Crystals that contain tin: density, formation energy and effective hole mass

Using CP2K 2026.2 with PBE+D3, we obtained the density, formation energy and effective hole mass of 8 crystals that contain tin, listed in the table below. Unlike the other columns, the mean atomic mass comes from the formula and not from the calculations.

\begin{tabular}{lrrrr}
\hline
crystal & density (g/cm³) & formation energy (eV/atom) & hole mass (mₑ) & mean atomic mass (u) \\
\hline
MgZnSn2O6 (R3) & 5.933 & -1.73 & 2.185 & 42.3 \\
ZnSn2O3 (P2\_1/m) & 5.477 & -1.12 & 0.834 & 58.5 \\
GeSn3S8 (P2/m) & 4.220 & -0.36 & 0.833 & 57.1 \\
ZnSn3O4 (Pmm2) & 5.628 & -1.15 & 0.713 & 60.7 \\
Sn3SeS5 (P3m1) & 4.599 & -0.41 & 0.650 & 66.2 \\
SnSe2 (CdI2 type) & 5.694 & -0.34 & 0.571 & 92.2 \\
Cs2GeSnCl6 (P4/mmm) & 3.403 & -1.57 & 0.094 & 67.0 \\
Cs2GeSnBr4Cl2 (Pmmm) & 3.927 & -1.47 & 0.060 & 84.8 \\
\hline
\end{tabular}

Of all entries, MgZnSn2O6 has the largest effective hole mass, 2.185 mₑ, and Cs2GeSnBr4Cl2 the smallest, 0.060 mₑ. The mean atomic mass and the effective hole mass tend to move in opposite directions. Where the mean atomic mass is higher, the effective hole mass is mostly smaller. Compare ZnSn2O3 and GeSn3S8: the mean atomic mass is 58.5 u for ZnSn2O3 and 57.1 u for GeSn3S8, while the effective hole mass is 0.834 mₑ and 0.833 mₑ. Against the tendency, the effective hole mass of ZnSn2O3 is larger. These results say nothing about whether every crystal here can be made. Some of them exist only on paper.